Here we look at 8 crystals of four elements. Their mean nearest-neighbour distance, band gap and density were calculated with TM, using VASP 6.6.1, and are given in the table.

```
crystal             mean nearest-neighbour distance (Å)  band gap (eV)  density (g/cm³)
La4SnPb3O4 (I4mm)                                  2.65           0.00            8.003
Ba2ScSnO6 (Fm-3m)                                  2.25           0.00            6.125
ZrV3CN3 (Amm2)                                     2.04           0.00            6.385
Ba2ScHfO6 (Fm-3m)                                  2.25           0.00            6.756
In2Au2SnSb (P-4m2)                                 2.86           0.00            9.895
AlCdBiTe (R3m)                                     2.72           0.26            6.017
ZrTiPb2O6 (P4/mmm)                                 2.15           1.73            8.050
La2MgGeO6 (R-3)                                    2.02           4.37            6.671
```

The density ranges from 6.017 g/cm³ for AlCdBiTe up to 9.895 g/cm³ for In2Au2SnSb. Comparing the density with the mean nearest-neighbour distance does not show a clear pattern for these crystals.

These results do not tell us if all the crystals can be made in practice. Some of them have only been described on paper.